Crystals that contain phosphorus: band gap, birefringence and density

This table covers 6 crystals that contain phosphorus. For each crystal it gives the band gap, birefringence and density. The values come from calculations with r2SCAN+D3(BJ), run in the unnamed plane-wave code.

\begin{tabular}{lrrrr}
\hline
crystal & structure & band gap (eV) & birefringence, extraordinary less ordinary index & density (g/cm³) \\
\hline
Mg3P2 & Pn-3m & 1.39 & 0.00 & 2.12 \\
AlP & zinc blende & 1.90 & 0.00 & 2.37 \\
Al4GaP5 & R3m & 1.82 & -0.01 & 2.73 \\
BP & wurtzite & 1.13 & 0.09 & 3.01 \\
GaP & zinc blende & 1.82 & 0.00 & 4.18 \\
CuPN2 & I-42d & 2.12 & -0.03 & 5.38 \\
\hline
\end{tabular}

Among these crystals, the birefringence is highest for BP (0.09). It is lowest for CuPN2 (-0.03). Crystals with a higher birefringence mostly have a smaller band gap. AlP and Al4GaP5 form an exception. AlP has the higher birefringence of the two, with 0.00 against -0.01. Its band gap, however, is larger, with 1.90 eV against 1.82 eV.